The table gives the outward shift of the neighbours and defect formation energy calculated for 15 niobium vacancies. The calculations were performed with UPET at the PET-OMAD-S level.

```
crystal,crystal structure,defect,mean outward shift of neighbours (Å),defect formation energy (eV)
NbN,NiAs type,"Nb vacancy, cell of 35 atoms",0.075,-0.96
TaNb3N4,Imm2,"Nb vacancy (site 2 of 2), cell of 31 atoms",0.037,1.49
Ti4Nb3Al9,P4/mmm,"Nb vacancy (site 2 of 2), cell of 31 atoms",-0.033,1.73
Nb3Ge,Pm-3n,"Nb vacancy, cell of 31 atoms",0.003,1.99
TaNbTe8,P422,"Nb vacancy, cell of 39 atoms",-0.170,2.12
TiNbSi4,Amm2,"Nb vacancy, cell of 29 atoms",-0.109,2.33
TaNbAl6,Cmmm,"Nb vacancy, −0.75% biaxial strain in the (010) plane, cell of 31 atoms",-0.030,2.35
NbAl6W,P4/mmm,"Nb vacancy, cell of 31 atoms",-0.034,2.47
Nb,bcc,"Nb vacancy, cell of 31 atoms",-0.077,2.56
TiNb2MoSi8,C222,"Nb vacancy, cell of 23 atoms",-0.085,3.43
NbReSi4,C2/m,"Nb vacancy, cell of 35 atoms",-0.066,3.76
Nb2AlC,P6_3/mmc,"Nb vacancy, cell of 31 atoms",0.004,4.00
TiNbAlC,P-3m1,"Nb vacancy, cell of 31 atoms",-0.002,4.06
Ta3NbC4,Cmmm,"Nb vacancy, cell of 31 atoms",-0.005,4.22
TiTa2NbC4,P2/m,"Nb vacancy, cell of 31 atoms",0.009,5.34
```

Of all entries, the Nb vacancy in TiTa2NbC4 shows the highest defect formation energy (5.34 eV) and the Nb vacancy in NbN the lowest (−0.96 eV). No clear relation between the defect formation energy and the outward shift of the neighbours is apparent in this table. For the 4 crystals that contain carbon, the defect formation energy averages 4.40 eV, against 2.12 eV for all other entries.